Minimum direct gap and ionisation energy of films that contain tellurium

The table lists the minimum direct gap and ionisation energy of 8 films that contain tellurium, all calculated with HSE06 in VASP 6.6.1. Before these calculations, the structures were relaxed with r2SCAN, which is not the method used for the values themselves.

| crystal | crystal structure | film | minimum direct gap (eV) | ionisation energy (eV) |
|---|---|---|---|---|
| Cd4Te2SeS(11-20) | R3m | 4.4 Å | 2.807 | 6.126 |
| HgCdTe2(11-20) | R3m | 4.7 Å | 2.284 | 5.658 |
| Cd2HgTe2Se(11-20) | P3m1 | 9.0 Å | 1.758 | 5.797 |
| Ge2TeSe(010) | Cm | 4.0 Å | 1.715 | 5.269 |
| ZnHg4Te5(11-20) | R3m | 6.8 Å | 1.522 | 5.426 |
| GaHgSbTe(11-20) | R3m | 6.6 Å | 1.256 | 5.259 |
| InBiTe2(11-20) | R-3m | 9.0 Å | 0.717 | 4.313 |
| Ge2Sb2Te5(010) | Cm | 9.0 Å | 0.174 | 4.835 |

- On the whole, the ionisation energy is higher where the minimum direct gap is larger, although the rule is not strict.
- Not every pair fits, however. Compared with Cd2HgTe2Se(11-20), HgCdTe2(11-20) has the larger minimum direct gap, 2.284 eV against 1.758 eV, and still its ionisation energy of 5.658 eV is lower than the 5.797 eV of Cd2HgTe2Se(11-20).
- If we separate the 3 crystals that contain cadmium from the rest, their mean ionisation energy is 5.860 eV, compared with 5.020 eV for the rest.